For 8 crystals that contain phosphorus, the Young's modulus, basal-plane product of resistivity and mean free path, c-axis Drude plasma energy and electron mean free path at 300 K were calculated with PBEsol using the unnamed code, and the results are collected below.

| crystal | Young's modulus (GPa) | basal-plane product of resistivity and mean free path (×10⁻¹⁶ Ω m²) | c-axis Drude plasma energy (eV) | electron mean free path at 300 K (nm) |
|---|---|---|---|---|
| Hf2PC (P-3m1) | 211.60 | 12.66 | 3.5 | 2.25 |
| HfMoPC (P3m1) | 314.76 | 12.70 | 1.3 | 3.55 |
| TaWMoP3 (R3) | 349.93 | 13.10 | 6.0 | 7.66 |
| TaWMoP3 (P3m1) | 349.59 | 13.92 | 5.2 | 7.58 |
| TaNbMoP3 (P-6) | 331.25 | 15.22 | 4.1 | 9.15 |
| Ta2P3 (P-6m2) | 219.50 | 19.37 | 2.9 | 4.22 |
| TaWMoP3 (P-6) | 356.25 | 20.30 | 4.1 | 11.56 |
| TaReMoP3 (P-6) | 345.24 | 36.98 | 3.7 | 7.49 |

The highest Young's modulus in the table belongs to TaWMoP3 (P-6) (356.25 GPa), the lowest Young's modulus to Hf2PC (211.60 GPa). Across the table, a longer electron mean free path at 300 K and a higher Young's modulus generally occur together. The trend does not hold for TaNbMoP3 and TaWMoP3 (P3m1), among others: TaNbMoP3 has the longer electron mean free path at 300 K of the two (9.15 nm against 7.58 nm) but a lower Young's modulus (331.25 GPa against 349.59 GPa). Grouping the crystals by whether they contain tungsten gives a mean Young's modulus of 351.92 GPa for the 3 that do and 284.47 GPa for the others.